## Computed mean nearest-neighbour distance and surface energy for a set of films with (010) faces

Listed below are the mean nearest-neighbour distance and surface energy of 10 films with (010) faces, as calculated using PET-MAD-S 1.6 and the UPET 0.3.1 code.

```
crystal	crystal structure	film	mean nearest-neighbour distance (Å)	surface energy (J/m²)
Ta3CN2(010)	Amm2	13.8 Å	2.06	3.10
WSiGe(010)	Cmcm	16.1 Å	2.59	1.64
Ta2VW3(010)	Cmmm	9.0 Å	2.69	3.04
Ca2WN2(010)	C2/m	7.8 Å	2.10	1.00
MgCd3O4(010)	Cm	8.9 Å	2.04	1.00
AlGaInBSb4(010)	Cm	4.3 Å	2.44	0.39
GaIn2Sb3(010)	Imm2	13.5 Å	2.73	0.48
MoP2(010)	Cmc2_1	16.8 Å	2.27	1.36
HfNbN2(010)	C2/m	4.6 Å	2.08	2.81
NbW3(010)	Cmmm	4.5 Å	2.61	3.13
```

The surface energy is highest for NbW3(010) (3.13 J/m²) and lowest for AlGaInBSb4(010) (0.39 J/m²). A comparison of the surface energy with the mean nearest-neighbour distance reveals no clear trend for the crystals listed. For Ta3CN2(010) and NbW3(010), the surface energy is almost equal (3.10 J/m² and 3.13 J/m²), but the mean nearest-neighbour distance is 2.06 Å and 2.61 Å, respectively.